What the table holds is the volume per atom and density of 9 crystals of space group F-43m, and every value comes from a CHGNet 0.3.0 calculation run in the chgnet package.

| crystal | volume per atom (Å³) | density (g/cm³) |
|---|---|---|
| PtTeS | 24.87 | 7.89 |
| TiSiO4 | 20.85 | 1.86 |
| V4GaS8 | 17.64 | 3.84 |
| SrFePbBiO6 | 13.99 | 7.78 |
| BaCaNbFeO6 | 13.24 | 5.29 |
| AlNi2Ag | 13.09 | 8.00 |
| NbFeCoSi | 12.56 | 7.79 |
| TiZn4SiO8 | 10.65 | 5.19 |
| Be5Pd | 9.04 | 4.64 |

Knowing the volume per atom of one of these crystals wouldn't let us guess its density with any confidence. Density is the mean atomic mass divided by the volume per atom. With the mass in u and the volume in Å³, multiply by 1.6605 to get g/cm³. Look at BaCaNbFeO6 and AlNi2Ag. Their volume per atom is nearly the same (13.24 Å³, 13.09 Å³), but the density is not: 5.29 g/cm³ for BaCaNbFeO6, 8.00 g/cm³ for AlNi2Ag.